Survey of films that contain palladium with respect to work function and surface energy

The table below lists the work function and surface energy of 9 films that contain palladium, calculated with PBEsol in VASP.

| crystal | crystal structure | film | work function (eV) | surface energy (J/m²) |
|---|---|---|---|---|
| PdSeS(100) | Pca2_1 | 5.7 Å | 4.9 | 0.8 |
| In2Pd(010) | I4/mmm | 5.5 Å | 4.3 | 0.9 |
| CoPdSn2(10-10) | P-3m1 | 6.8 Å | 4.2 | 1.2 |
| Pd2Ge(10-10) | P-62m | 17.3 Å | 4.8 | 1.5 |
| Zn2PdPt(110) | Cmcm | 10.4 Å | 4.8 | 1.8 |
| Ni2Pd(001) | C2/c | 8.4 Å | 5.2 | 1.9 |
| Ni3Pd2(001) | Immm | 6.6 Å | 4.7 | 1.9 |
| NiPd(110) | P4/mmm | 5.7 Å | 5.0 | 2.1 |
| Hf2Pd(100) | I4/mmm | 4.9 Å | 3.8 | 2.3 |

Sorting the crystals by surface energy does not bring out any consistent trend in the work function.